A table of band gap, ionisation energy and electron affinity for films with (100) faces

The table below lists the band gap, ionisation energy and electron affinity of 10 films with (100) faces, and every value in it was calculated with PBEsol+D3(BJ) in GPAW 26.7.0. The geometry of each crystal was taken from a previous relaxation, which used PBEsol as its method.

```
crystal	crystal structure	film	band gap (eV)	ionisation energy (eV)	electron affinity (eV)
SiO2(100)	rutile	6.3 Å	4.694	8.75	4.05
GeO2(100)	P4_12_12	5.0 Å	3.592	8.42	4.83
SnO2(100)	P4_2/mnm	11.9 Å	1.468	8.06	6.60
SnSiO4(100)	P-42_1m	4.5 Å	2.631	7.97	5.34
ZnSiO3(100)	C2/m	17.6 Å	1.483	6.32	4.83
ZnCd2SeS2(100)	Imm2	8.1 Å	1.722	5.93	4.20
AlGa2P3(100)	I-4m2	7.7 Å	1.228	5.46	4.24
AlIn2SbP2(100)	Imm2	8.4 Å	0.961	4.88	3.92
KLiZnS2(100)	I-4m2	3.9 Å	2.620	4.78	2.16
GaIn2Sb3(100)	I-4m2	9.0 Å	0.493	4.54	4.05
```

If we sort the table by band gap, SiO2(100) comes out on top with 4.694 eV, and GaIn2Sb3(100) sits at the bottom with 0.493 eV. The ionisation energy and the band gap generally go up together here: where the ionisation energy is higher, the band gap is usually larger too. An exception can be found in SnO2(100) and KLiZnS2(100). With 8.06 eV, SnO2(100) has a higher ionisation energy than KLiZnS2(100) with 4.78 eV, yet its band gap (1.468 eV) is smaller than the band gap of KLiZnS2(100) (2.620 eV). Averaged over the 5 crystals that contain oxygen, the band gap is 2.774 eV. For all the other crystals, the average is 1.405 eV.